Calculated elastic constant C44, minimum optical phonon frequency and elastic constant C33 of crystals of three elements

Listed here are 10 crystals of three elements with their elastic constant C44, minimum optical phonon frequency and elastic constant C33, all calculated with MACE-MPA-0 using MACE.

```
crystal	structure	C44 (GPa)	min. optical phonon at Γ (cm⁻¹)	C33 (GPa)
NaAu3Se2	P-3m1	8	-42.78	18.4
AlInSe3	R3c	17	54.20	95.0
Zn2HgS3	P3m1	20	20.85	119.0
Ag3PO3	R3c	9	38.63	151.2
NbAl2Ni	I-4m2	48	123.14	190.8
Zn2In2O5	P6_3/mmc	45	34.62	201.8
AlNiCu	I4mm	102	187.30	203.2
SrGeN2	P4/nmm	45	97.14	209.2
TiNi2W	P4/mmm	93	87.29	272.3
Fe2Co3Pt3	R3m	47	29.71	279.4
```

The highest elastic constant C44 in the table belongs to AlNiCu, at 102 GPa, and the lowest to NaAu3Se2, at 8 GPa. On the whole, a higher elastic constant C33 goes with a higher elastic constant C44. The tendency does not hold for Fe2Co3Pt3 and AlNiCu. Here the crystal with the higher elastic constant C33, Fe2Co3Pt3 (279.4 GPa against 203.2 GPa), has the lower elastic constant C44 (47 GPa against 102 GPa). The comparison of SrGeN2 with NbAl2Ni gives a further exception. The elastic constant C33 is 209.2 GPa for SrGeN2 and 190.8 GPa for NbAl2Ni, so SrGeN2 has the higher elastic constant C33, yet its elastic constant C44 of 45 GPa is lower than the value of 48 GPa for NbAl2Ni. Zn2In2O5 and AlNiCu have nearly the same elastic constant C33 (201.8 GPa and 203.2 GPa) but clearly different elastic constants C44 (45 GPa and 102 GPa). Imaginary phonon frequencies are recorded in the table as negative numbers. Any such value means that the structure is not stable in this form.